### Elastic constant C12 and density of crystals of four elements

For 8 crystals of four elements, the elastic constant C12 and density were calculated with r2SCAN in the unnamed plane-wave code and are given in the table.

| crystal | structure | C12 (GPa) | density (g/cm³) |
|---|---|---|---|
| ScGaIn2O6 | P-6m2 | 167.5 | 6.0 |
| Zr2HfTiN4 | P4/mmm | 113.9 | 8.5 |
| Sr2FeRuO6 | Fm-3m | 107.6 | 5.9 |
| AlGaCu2O4 | R-3m | 88.1 | 5.7 |
| Sr2ZrPbO6 | Fm-3m | 81.6 | 6.5 |
| AlGaInP3 | P6_3mc | 53.1 | 3.8 |
| MgCdHgSe3 | P3m1 | 40.3 | 5.6 |
| SrCdSnH2 | P3m1 | 35.7 | 5.5 |

- Of all entries, Zr2HfTiN4 has the highest density, at 8.5 g/cm³, and AlGaInP3 the lowest, at 3.8 g/cm³.
- Crystals with a higher density mostly have a higher elastic constant C12 as well.
- Compare Sr2ZrPbO6 with Sr2FeRuO6: density 6.5 g/cm³ against 5.9 g/cm³, elastic constant C12 81.6 GPa against 107.6 GPa. The density of Sr2ZrPbO6 is higher, yet its elastic constant C12 is lower.
- Mean density: 5.2 g/cm³ for the 3 crystals that contain gallium, 6.4 g/cm³ for the rest.